## Results for crystals of space group P-6m2: Debye temperature, elastic constant C13, shear modulus and minimum optical phonon frequency

I ran PET-OMat-S calculations in UPET for 11 crystals of space group P-6m2, and the table gives the resulting Debye temperature, elastic constant C13, shear modulus and minimum optical phonon frequency.

```
crystal    elastic Debye temperature (K)  C13 (GPa)  shear modulus (GPa)  min. optical phonon at Γ (cm⁻¹)
Ta2Nb3N5                          669.63      148.5                  219                            84.50
Cr5W2N7                           649.61      108.2                  161                            48.38
RhRu9                             510.05      157.7                  167                            51.40
ZrTa2N3                           482.09      227.6                  128                            58.79
Co2NiCu                           432.16      104.3                   75                            87.94
NdFeCuSi3                         426.25       75.6                   64                           123.49
Co3Pd                             421.06      103.7                   82                            90.45
ZrHfNi6                           386.41      120.3                   74                           106.78
Ta6VSiC4                          383.21      162.9                   94                            39.95
ZrTaInC                           372.79       87.9                   82                            52.77
TiGa2Ag                           345.00       64.4                   52                            78.23
```

ZrTa2N3 had the highest elastic constant C13 in the table (227.6 GPa), and TiGa2Ag had the lowest elastic constant C13 (64.4 GPa). There was a general tendency for a higher shear modulus to go with a higher elastic constant C13. Ta2Nb3N5 and ZrTa2N3 did not fit this. The shear modulus of Ta2Nb3N5 was higher (219 GPa against 128 GPa), but its elastic constant C13 was lower, 148.5 GPa against 227.6 GPa. The comparison of Co3Pd with ZrHfNi6 was one more case that did not follow the trend. The shear modulus was higher for Co3Pd, at 82 GPa compared with 74 GPa for ZrHfNi6, yet the elastic constant C13 of Co3Pd was lower, at 103.7 GPa compared with 120.3 GPa. For the 4 crystals that contain tantalum, the elastic constant C13 averaged 156.7 GPa, compared with 104.9 GPa for the remaining ones.